**Calculated electron affinity, band gap and ionisation energy of films that contain oxygen**

For 8 films that contain oxygen, the electron affinity, band gap and ionisation energy given below were calculated with PBEsol, using VASP 6.6.1. Structural relaxation preceded these calculations and was performed with r2SCAN.

\begin{tabular}{lrrrrr}
\hline
crystal & crystal structure & film & electron affinity (eV) & band gap (eV) & ionisation energy (eV) \\
\hline
BaZrO3(100) & I4/mcm & 11.9 Å & 2.5 & 3.51 & 6.0 \\
LiTaO3(11-20) & R3c & 10.4 Å & 3.3 & 3.51 & 6.8 \\
MgO(11-20) & wurtzite & 8.3 Å & 2.5 & 3.06 & 5.6 \\
SiGeO4(100) & Cmmm & 12.3 Å & 5.1 & 2.95 & 8.0 \\
Sr2MgWO6(100) & I4/m & 11.0 Å & 3.6 & 1.84 & 5.4 \\
HfSnO4(100) & Cmmm & 6.7 Å & 5.9 & 1.80 & 7.7 \\
InGaZnO4(11-20) & R3m & 8.2 Å & 4.7 & 1.37 & 6.0 \\
HfGeO4(100) & Cmmm & 12.9 Å & 6.6 & 1.21 & 7.8 \\
\hline
\end{tabular}

The band gap tends to fall as the electron affinity rises across the table. Contrary to this tendency, the band gap of LiTaO3(11-20) (3.51 eV) is larger than that of MgO(11-20) (3.06 eV), even though the electron affinity of LiTaO3(11-20) (3.3 eV) is larger than that of MgO(11-20) (2.5 eV).